Crystals of space group P6_3mc: longitudinal speed of sound and elastic constant C12

For this comparison I took 10 crystals of space group P6_3mc and calculated their longitudinal speed of sound and elastic constant C12 with PBEsol, using the unnamed plane-wave code.

```
crystal    longitudinal speed of sound (km/s)  C12 (GPa)
ZrNiGe                                    5.9     117.33
YInCO                                     6.1      75.07
MoN                                       8.5     209.21
Zn2CdO3                                   5.2     100.10
Zn2HgTe3                                  3.3      34.97
AlGaInSb3                                 3.9      34.96
CuSeCN                                    4.3      32.02
Ga2InN3                                   6.5     110.22
NbNiGe                                    5.9     137.19
LaAuSi                                    4.1      75.83
```

The longitudinal speeds of sound range from 3.3 km/s for Zn2HgTe3 up to 8.5 km/s for MoN. Crystals with a higher longitudinal speed of sound mostly turn out to have a higher elastic constant C12 as well. The rule does not hold for YInCO compared with Zn2CdO3. Its longitudinal speed of sound is higher (6.1 km/s versus 5.2 km/s), but its elastic constant C12 is lower (75.07 GPa versus 100.10 GPa). A further case is CuSeCN compared with Zn2HgTe3. Here CuSeCN has the higher longitudinal speed of sound (4.3 km/s, against 3.3 km/s for Zn2HgTe3), and still its elastic constant C12 of 32.02 GPa is lower than the 34.97 GPa I obtained for Zn2HgTe3. On average, the longitudinal speed of sound is 6.4 km/s for the 3 crystals that contain nitrogen and 4.9 km/s for the rest.